We calculated the ionisation energy, electron affinity and minimum direct gap of 11 films with (100) faces with HSE06, using VASP, and the results are listed below. Before running these calculations, we relaxed all structures with r2SCAN.

```
crystal          crystal structure              film  ionisation energy (eV)  electron affinity (eV)  minimum direct gap (eV)
Sc2GeTe4(100)                I-4m2             5.8 Å                   5.265                   3.841                     1.86
CdHg4S5(100)                  Imm2             8.3 Å                   6.234                   4.496                     1.74
PbO2(100)                   rutile             7.5 Å                   8.442                   7.134                     1.65
Al2InSb3(100)                I-4m2            11.1 Å                   5.104                   3.960                     1.59
Ge(100)                   P4_32_12  14.8 Å, H-capped                   5.150                   3.617                     1.54
B2Te5(100)                    I4/m            11.5 Å                   5.555                   4.338                     1.24
AlIn2Sb3(100)                I-4m2             6.8 Å                   5.055                   4.386                     1.19
HfNbO4(100)                P-42_1m             9.6 Å                   4.478                   3.488                     1.04
Ga3In2Sb5(100)                Imm2             6.7 Å                   5.017                   4.316                     0.91
Sn4PbTe4Se(100)             I4/mmm             8.8 Å                   4.724                   3.859                     0.90
SrCaSb(100)                 I4/mmm             9.7 Å                   2.655                   2.313                     0.42
```

Among these crystals, Sc2GeTe4(100) has the largest minimum direct gap (1.86 eV) and SrCaSb(100) the smallest (0.42 eV). Crystals with a higher ionisation energy tend to have a larger minimum direct gap as well, though not in every case. An example that breaks the pattern: PbO2(100) (ionisation energy 8.442 eV, minimum direct gap 1.65 eV) and Sc2GeTe4(100) (ionisation energy 5.265 eV, minimum direct gap 1.86 eV). Although the ionisation energy of PbO2(100) is higher, its minimum direct gap is smaller. A further counterexample: B2Te5(100) has a higher ionisation energy than Al2InSb3(100) (5.555 eV and 5.104 eV), yet the minimum direct gap of B2Te5(100) is smaller, at 1.24 eV against 1.59 eV for Al2InSb3(100). Taking only the 4 crystals that contain antimony, the mean minimum direct gap comes to 1.03 eV. The rest of the table gives 1.42 eV.